The table lists the maximum zone-centre phonon frequency without LO shift, elastic constant C12 and volume per atom of 10 crystals that contain carbon, all calculated with SevenNet-0 in SevenNet.

| crystal | structure | max. phonon at Γ, no LO shift (cm⁻¹) | C12 (GPa) | volume per atom (Å³) |
|---|---|---|---|---|
| RbAuC2N2 | R-3 | 2147 | 3.8 | 27.6 |
| TiTa3Cr2C6 | P3 | 697 | 176.2 | 11.0 |
| La6ZnInC2 | P4/mmm | 362 | 33.3 | 28.4 |
| Cr4C3N | Pm-3m | 408 | 144.8 | 8.6 |
| Nb4CN3 | P-3m1 | 599 | 203.2 | 11.4 |
| Hf2TaC3 | I4/mmm | 622 | 252.8 | 12.0 |
| Hf5Al2C3 | R-3m | 587 | 92.8 | 16.1 |
| Si3PbC4 | R3m | 965 | 210.4 | 12.2 |
| K5AuCO | R3m | 507 | 32.8 | 36.1 |
| Hf2CO | P-3m1 | 519 | 144.8 | 12.3 |

Hf2TaC3 shows the highest elastic constant C12 in the table (252.8 GPa), RbAuC2N2 the lowest (3.8 GPa). On the whole, the elastic constant C12 is lower where the volume per atom is larger. A departure from this is found for Si3PbC4 and Cr4C3N. Although the volume per atom of Si3PbC4 is larger (12.2 Å³ versus 8.6 Å³), its elastic constant C12 is higher (210.4 GPa versus 144.8 GPa).